### Table of mean nearest-neighbour distance and density for crystals that contain hafnium

This table holds calculated values, not measured ones: the mean nearest-neighbour distance and density of 8 crystals that contain hafnium, obtained with PET-OMat-S in UPET 0.3.1. The column for mean atomic mass needs no calculation. It follows from the formula of each crystal.

```
crystal       structure  mean atomic mass (u)  mean nearest-neighbour distance (Å)  density (g/cm³)
HfNb3CN3           Amm2                    64                                 2.20              9.3
Hf2TaGeO8          Pmm2                    62                                 2.01              9.1
HfCoSi     half-Heusler                    89                                 2.50              9.1
HfGeN2             C2/m                    70                                 2.16              9.0
HfTi2CN2           I4mm                    52                                 2.12              8.2
SrHfSb6          P4/mmm                   125                                 3.22              7.6
Zr2HfSiO8         I-42m                    43                                 1.90              6.6
BaSc2HfO6        P4/mmm                    50                                 2.15              6.3
```

I find the largest mean nearest-neighbour distance for SrHfSb6, 3.22 Å, and the smallest for Zr2HfSiO8, 1.90 Å. A larger mean nearest-neighbour distance usually goes with a higher mean atomic mass here. BaSc2HfO6 and Hf2TaGeO8 go against this: with 2.15 Å against 2.01 Å, BaSc2HfO6 has the larger mean nearest-neighbour distance, while its mean atomic mass (50 u) is lower than that of Hf2TaGeO8 (62 u).